# Notes on crystals of three elements: maximum zone-centre phonon frequency without LO shift, Debye temperature and heat capacity at 300 K

The following 13 crystals of three elements were calculated with PET-OMAD-S. The program was UPET. The table shows their maximum zone-centre phonon frequency without LO shift, Debye temperature and heat capacity at 300 K.

| crystal | structure | max. phonon at Γ, no LO shift (cm⁻¹) | elastic Debye temperature (K) | isobaric heat capacity at 300 K (J/(K·mol of atoms)) |
|---|---|---|---|---|
| SrCd2Ge2 | I4/mmm | 216.3 | 190.9 | 25.15 |
| BaBrF | P4/nmm | 255.0 | 206.5 | 24.95 |
| MgPb2Se3 | P-3m1 | 225.8 | 217.2 | 24.83 |
| AlCuAg | half-Heusler | 242.7 | 152.6 | 24.11 |
| TaNbMo2 | Cmmm | 229.5 | 297.9 | 23.75 |
| AlCuRh2 | P4/mmm | 310.9 | 415.7 | 23.35 |
| MgGeAs2 | I-42d | 286.2 | 278.0 | 23.16 |
| ZrPtSi | half-Heusler | 269.1 | 316.0 | 23.04 |
| ZnAl2Se4 | I-4 | 374.4 | 284.2 | 22.96 |
| Ga3InP4 | I-42m | 370.4 | 356.5 | 22.24 |
| BaHI | P4/nmm | 784.9 | 189.4 | 20.53 |
| ZrTiN2 | P-6m2 | 672.0 | 697.0 | 19.13 |
| TiAlN2 | P4/mmm | 602.5 | 971.0 | 17.78 |

The heat capacity at 300 K and the maximum zone-centre phonon frequency without LO shift tend to move in opposite directions. Where the heat capacity at 300 K is higher, the maximum zone-centre phonon frequency without LO shift is mostly lower. Compare BaBrF and TaNbMo2. The heat capacity at 300 K of BaBrF is higher, at 24.95 J/(K·mol of atoms) against 23.75 J/(K·mol of atoms). Yet its maximum zone-centre phonon frequency without LO shift is higher: 255.0 cm⁻¹ against 229.5 cm⁻¹. AlCuRh2 and ZrPtSi also run against the tendency. With 23.35 J/(K·mol of atoms), the heat capacity at 300 K of AlCuRh2 is higher than the 23.04 J/(K·mol of atoms) of ZrPtSi. The maximum zone-centre phonon frequency without LO shift of AlCuRh2, at 310.9 cm⁻¹, is higher than that of ZrPtSi, at 269.1 cm⁻¹.